This file holds minimum direct gaps for 14 crystals of space group I4/mmm. The values come from LAK calculations run in VASP. Before these calculations, all structures had been relaxed with PBE. Unlike the other values, the mean atomic mass does not come from the calculations. It is fixed by the formula.

| crystal | minimum direct gap (eV) | mean atomic mass (u) |
|---|---|---|
| Ga2InN3 | 1.953 | 49.38 |
| Sc3Ga2N5 | 0.886 | 34.43 |
| Sc2InN3 | 1.189 | 41.13 |
| Sr4P2O | 1.838 | 61.20 |
| Sc2TiS4Cl2 | 1.409 | 37.44 |
| Sr4Bi2O | 1.282 | 112.06 |
| Sr4As2O | 1.763 | 73.76 |
| Sr4Sb2O | 1.537 | 87.14 |
| Mg3ZnSe2S2 | 2.010 | 45.04 |
| Zr3Hf2O10 | 4.116 | 52.71 |
| Cs5Sr2As3 | 0.535 | 106.46 |
| Al2InN3 | 3.796 | 35.13 |
| Sc3In2N5 | 0.995 | 43.45 |
| Sc3Al2N5 | 0.750 | 25.89 |

In this table, the mean atomic mass says little about the minimum direct gap. For the 5 crystals that contain scandium, the minimum direct gap averages 1.046 eV. For the remaining crystals it averages 2.092 eV. Zr3Hf2O10 has the largest minimum direct gap in the table, 4.116 eV. Cs5Sr2As3 has the smallest minimum direct gap, 0.535 eV.